Computed mean nearest-neighbour distance, effective electron mass and formation energy for crystals that contain antimony

The table lists the mean nearest-neighbour distance, effective electron mass and formation energy of 10 crystals that contain antimony, calculated with WC in SIESTA. Mean atomic masses follow from the composition and are not outputs of the calculations. These results say nothing about the synthesis of the crystals, and several of them exist only as computed structures.

```
crystal     structure  mean nearest-neighbour distance (Å)  electron mass (mₑ)  mean atomic mass (u)  formation energy (eV/atom)
Al5Sb3AsP          Cm                                 2.50                0.37                    61                     −0.2771
K4ZnSb2        C222_1                                 3.09                0.18                    66                     −0.4378
Al5Sb2As2P         Cm                                 2.48                0.34                    56                     −0.3426
Al2SbAs          P3m1                                 2.53                0.09                    63                     −0.2723
Al5SbAs3P          Cm                                 2.46                0.32                    51                     −0.4191
SrBiSbO6         P312                                 2.11                0.40                    57                     −1.6595
Ca6SbAsN2       Fm-3m                                 2.58                0.19                    47                     −1.3312
PbSbS2Br         C2/m                                 2.75                0.29                    95                     −0.5777
Al5Sb4P          Imm2                                 2.56                0.40                    65                     −0.2157
TaSbO5           I4mm                                 1.90                0.85                    55                     −1.7743
```

In most cases, the mean nearest-neighbour distance is smaller where the effective electron mass is larger. Compared with Al5SbAs3P, Al5Sb4P has a larger effective electron mass, 0.40 mₑ against 0.32 mₑ, and nevertheless a larger mean nearest-neighbour distance, 2.56 Å against 2.46 Å. Among these crystals, the effective electron mass of TaSbO5 is largest, at 0.85 mₑ. That of Al2SbAs is smallest, at 0.09 mₑ.